Here we compare mean nearest-neighbour distance and band gap for 10 crystals that contain tellurium. The values come from calculations with PBE+D3, run in CP2K. The formula fixes the mean atomic mass. It is not an output of the calculations.

| crystal | structure | mean nearest-neighbour distance (Å) | band gap (eV) | mean atomic mass (u) |
|---|---|---|---|---|
| SbTe3 | R3m | 3.1330 | 0.00 | 126.14 |
| Bi3SbTe6 | R3m | 3.1125 | 0.15 | 151.43 |
| MgTe | P6_422 | 2.8314 | 1.39 | 75.95 |
| Bi4Sb4Te3Se3S6 | Pm | 2.8216 | 0.29 | 106.75 |
| ZnCd3Te4 | P-43m | 2.7368 | 0.82 | 114.13 |
| GeTe2 | P4_2/nmc | 2.6941 | 0.00 | 109.28 |
| ZnTe | P6_222 | 2.6931 | 0.43 | 96.49 |
| Zn3CdTe4 | P-43m | 2.6869 | 1.06 | 102.37 |
| Hg2TeS | P3m1 | 2.6361 | 0.00 | 140.21 |
| Ga4TeSe3 | P3m1 | 2.4924 | 0.45 | 80.43 |

In most cases, the mean atomic mass is lower when the band gap is larger. This is a tendency, not a law. Bi3SbTe6 goes against this. Its band gap is larger than that of SbTe3, 0.15 eV against 0.00 eV. Yet its mean atomic mass is higher: 151.43 u against 126.14 u.

Look also at ZnCd3Te4 and Bi4Sb4Te3Se3S6. With 0.82 eV, ZnCd3Te4 has the larger band gap of the two, while Bi4Sb4Te3Se3S6 has 0.29 eV. In mean atomic mass, though, ZnCd3Te4 comes out higher, with 114.13 u against 106.75 u for Bi4Sb4Te3Se3S6. Group the crystals by whether they contain antimony. There are 3 that do, with a mean band gap of 0.15 eV. The others have a mean of 0.59 eV.